## Results for crystals of space group R3m: elastic constant C13, Young's modulus, elastic constant C12 and elastic constant C44

The elastic constant C13, Young's modulus, elastic constant C12 and elastic constant C44 shown here for 10 crystals of space group R3m come from MACE-MPA-0 calculations run in MACE.

```
crystal,C13 (GPa),Young's modulus (GPa),C12 (GPa),C44 (GPa)
Hf2Ta3V2C7,195.87,508.1,171.21,225.9
Ni2Pd2Rh3,125.38,249.7,148.10,83.3
Sc2Hf3BC4,118.16,277.5,116.35,117.8
Al2CS,31.48,141.5,88.54,39.2
Al4Ag3,61.21,72.3,62.72,28.6
Al4GaAs4P,50.18,95.3,60.19,32.1
SrZrNi2Sb2,37.76,90.1,46.70,38.2
CdPbSeS,35.82,48.4,40.82,19.2
Li4Au2SnPb,26.58,51.9,35.78,18.0
Zn3Cd2Te3Se2,25.55,45.8,30.80,14.7
```

Among these, Hf2Ta3V2C7 has the highest Young's modulus (508.1 GPa) and Zn3Cd2Te3Se2 has the lowest Young's modulus (45.8 GPa). On the whole, a higher elastic constant C44 goes along with a higher Young's modulus in this table.

SrZrNi2Sb2 and Al4GaAs4P go against the trend. With 38.2 GPa against 32.1 GPa, SrZrNi2Sb2 has the higher elastic constant C44, yet its Young's modulus of 90.1 GPa is lower than the 95.3 GPa of Al4GaAs4P. On average, the Young's modulus is 309.0 GPa for the 3 crystals that contain carbon and 93.4 GPa for the rest.